Computed Debye temperature, volume per atom and electronic permittivity for crystals of space group I4/mmm that contain chlorine

Below are PBEsol values of Debye temperature, volume per atom and electronic permittivity for 6 crystals of space group I4/mmm that contain chlorine, all calculated with VASP 6.6.1.

```
crystal      elastic Debye temperature (K)  volume per atom (Å³)  electronic relative permittivity
Li3Cl2F                             422.51                14.181                              2.73
Mg3H2Cl4                            339.27                21.412                              2.78
K2CdCl4                             199.23                29.500                              2.83
Cs2SnBr2Cl4                         130.92                32.278                              3.17
Cs2SnBr4Cl2                         123.24                33.818                              3.38
Ag3BrCl2                            145.62                21.114                              5.80
```

The Debye temperature is usually lower where the volume per atom is larger. The trend does not hold for Mg3H2Cl4 and Ag3BrCl2, among others: Mg3H2Cl4 has the larger volume per atom of the two (21.412 Å³ against 21.114 Å³) but a higher Debye temperature (339.27 K against 145.62 K). Averaged over the 3 crystals that contain bromine, the Debye temperature is 133.26 K, against 320.34 K for the rest. The volume per atom of Mg3H2Cl4 (21.412 Å³) is close to that of Ag3BrCl2 (21.114 Å³), yet their Debye temperature values differ clearly (339.27 K and 145.62 K). Cs2SnBr4Cl2 sits at the bottom of the Debye temperature range with 123.24 K, and Li3Cl2F at the top with 422.51 K.